Summary of calculated density of states near the Fermi level and work function in films with (110) faces

This table covers 15 films with (110) faces. The density of states near the Fermi level and work function shown for each were computed with PBEsol, and the runs were done in CP2K 2026.2. Structure relaxation had been done separately, with PBE.

```
crystal          crystal structure                     film  DOS within 0.2 eV of the Fermi level (states/eV per atom)  work function (eV)
TaV4(110)                     C2/m                    8.1 Å                                                        1.4                4.36
TaNbTc2(110)               Heusler                    9.0 Å                                                        0.8                4.89
AlPt(110)                   P4/mmm                    6.8 Å                                                        0.4                4.87
Nb2W3(110)                       –  11 Å, Nb at the surface                                                        0.7                4.74
TaNbRu2(110)                P4/mmm                    4.3 Å                                                        1.0                4.62
TiZnNiCu(110)                 P4mm                    8.6 Å                                                        0.7                4.34
AlRu(110)                CsCl type                   17.0 Å                                                        0.9                4.98
HfTiSi4(110)                  F222                    8.5 Å                                                        0.6                4.21
CoNiSi2(110)                Pmc2_1                   11.0 Å                                                        0.5                4.64
AlNiCu(110)                   Imm2                   10.5 Å                                                        0.5                5.01
Ta5Nb2B7(110)                    –  11 Å, Nb at the surface                                                        0.5                4.24
Ti2Al3Ru5(110)                   –  11 Å, Ti at the surface                                                        0.7                4.93
IrRu(110)                   P4/mmm                    5.7 Å                                                        1.4                5.38
TaNbW3(110)                   I4mm                    4.6 Å                                                        1.4                4.64
ZrTiSi2Ge2(110)               F222                    6.6 Å                                                        0.5                4.75
```

Knowing the work function of a crystal here tells you little about its density of states near the Fermi level. The work function spans from 4.21 eV for HfTiSi4(110) to 5.38 eV for IrRu(110).